Films that contain ruthenium: mean nearest-neighbour distance and surface energy

We calculated the mean nearest-neighbour distance and surface energy of 7 films that contain ruthenium with MACE-MPA-0, using MACE 0.3.16. The values are collected below.

```
crystal           crystal structure    film  mean nearest-neighbour distance (Å)  surface energy (J/m²)
Al4CuRu(100)                   I422   5.9 Å                                 2.47                    1.6
Al6NiPt2Ru3(010)               Cmmm  12.8 Å                                 2.55                    1.6
GaRu3(0001)                P6_3/mmc   6.5 Å                                 2.64                    2.0
Al2CoRu(110)                Heusler   4.1 Å                                 2.53                    2.2
TaAlRu2(110)                 P4/mmm   6.6 Å                                 2.65                    2.2
Rh2Ru5(100)                    C2/m   8.8 Å                                 2.60                    2.6
PtRu2(001)                     Immm  12.4 Å                                 2.66                    3.1
```

The mean nearest-neighbour distance and the surface energy tend to rise together: where the mean nearest-neighbour distance is larger, the surface energy is usually higher. GaRu3(0001) and Al2CoRu(110) break the pattern. GaRu3(0001) has the larger mean nearest-neighbour distance, 2.64 Å to 2.53 Å, but its surface energy is lower, 2.0 J/m² to 2.2 J/m². At the two ends of the mean nearest-neighbour distance range are PtRu2(001), with 2.66 Å, and Al4CuRu(100), with 2.47 Å.